Crystals of space group P3m1 that contain antimony and their computed density and lattice parameter a

Using GPAW 26.7.0 with WC, the density and lattice parameter a were calculated for 8 crystals of space group P3m1 that contain antimony, and the table below presents them side by side. The mean atomic mass requires no calculation of the crystal at all, since it follows from the formula.

| crystal | density (g/cm³) | mean atomic mass (u) | a (Å) |
|---|---|---|---|
| In2SbAs | 5.667 | 106.58 | 4.441 |
| In3SbAs2 | 5.664 | 102.68 | 4.397 |
| Ga3SbAs2 | 5.353 | 80.13 | 4.127 |
| AlIn2Sb3 | 5.293 | 103.65 | 4.518 |
| GaInSbP | 5.186 | 84.32 | 4.204 |
| Al2InSb3 | 4.812 | 89.01 | 4.432 |
| Al2GaSb3 | 4.676 | 81.49 | 4.343 |
| Al3SbAs2 | 3.918 | 58.76 | 4.128 |

Crystals with a higher mean atomic mass tend to have a larger lattice parameter a as well, although this is a tendency rather than a strict rule. In2SbAs and AlIn2Sb3 run against this tendency. In2SbAs has the higher mean atomic mass (106.58 u against 103.65 u), while its lattice parameter a of 4.441 Å is smaller than the 4.518 Å of AlIn2Sb3.